## Mean nearest-neighbour distance, longitudinal speed of sound and Debye temperature of crystals that contain carbon: calculated values

This table holds calculated mean nearest-neighbour distance, longitudinal speed of sound and Debye temperature for 12 crystals that contain carbon. The calculations used PET-OMAD-S and were run in UPET.

| crystal | mean nearest-neighbour distance (Å) | longitudinal speed of sound (km/s) | elastic Debye temperature (K) |
|---|---|---|---|
| NaC8 (Fddd) | 1.5686 | 10.908 | 989 |
| Li4Al3GaC4 (P-43m) | 2.1150 | 9.674 | 953 |
| V6BC3 (Amm2) | 2.0183 | 9.284 | 879 |
| Si5GeC2 (P-42m) | 2.0576 | 8.088 | 612 |
| Zr3Ta2C5 (R-3m) | 2.2633 | 6.913 | 590 |
| Si4SnC (P1) | 2.0299 | 6.724 | 477 |
| Ta4BC (P4/nbm) | 2.4260 | 5.336 | 427 |
| HfTi3C4 (P-43m) | 2.0513 | 6.276 | 406 |
| ZrSiGeC (P3m1) | 2.0978 | 5.672 | 368 |
| ZrSi2Ge2C (Cm) | 2.1012 | 5.330 | 303 |
| Ge4Sn2Pb3C (Imm2) | 2.5772 | 3.341 | 192 |
| Ge7Pb3C2 (Cm) | 2.2957 | 2.946 | 138 |

The longitudinal speed of sound and the Debye temperature tend to move together in this set: crystals with a higher longitudinal speed of sound usually have a higher Debye temperature. The tendency does not hold for HfTi3C4 and Ta4BC. With 6.276 km/s against 5.336 km/s, HfTi3C4 has the higher longitudinal speed of sound, but its Debye temperature, 406 K, is lower than that of Ta4BC, 427 K. I split the table into the 5 crystals that contain germanium and the others. The mean Debye temperature is 323 K in the first group and 674 K in the second. The highest Debye temperature in the table belongs to NaC8 (989 K), the lowest to Ge7Pb3C2 (138 K).